We ran SevenNet-l3i5 calculations in SevenNet for 12 crystals of space group Cm. The table shows the resulting minimum optical phonon frequency and shear modulus.

```
crystal        min. optical phonon at Γ (cm⁻¹)  shear modulus (GPa)
Rb6AlInO6                                   28                  8.8
ScZn2Al3O8                                 107                 69.0
ZrSi5Ge6                                    60                 25.0
TiTa2CN2                                    93                104.0
ZnSnO3                                      65                 26.7
Rb6AlTlO6                                   20                  9.3
CsRbGa6                                     27                  9.5
MgZn2Cd3O6                                  44                 26.9
Cu2HgSiTeSeS2                               25                 18.3
Mg4Zn3O7                                   117                 79.5
AlIn4Sb5                                    32                 13.1
MgZnAl4O8                                  116                 66.3
```

Of all entries, TiTa2CN2 has the highest shear modulus, 104.0 GPa. Rb6AlInO6 has the lowest one, 8.8 GPa. Where the minimum optical phonon frequency is higher, the shear modulus is usually higher too.

Rb6AlInO6 breaks the pattern when set beside Cu2HgSiTeSeS2. Its minimum optical phonon frequency is higher (28 cm⁻¹ against 25 cm⁻¹). Its shear modulus, however, is lower (8.8 GPa against 18.3 GPa). The 3 crystals that contain rubidium have a mean shear modulus of 9.2 GPa. The others average 47.6 GPa.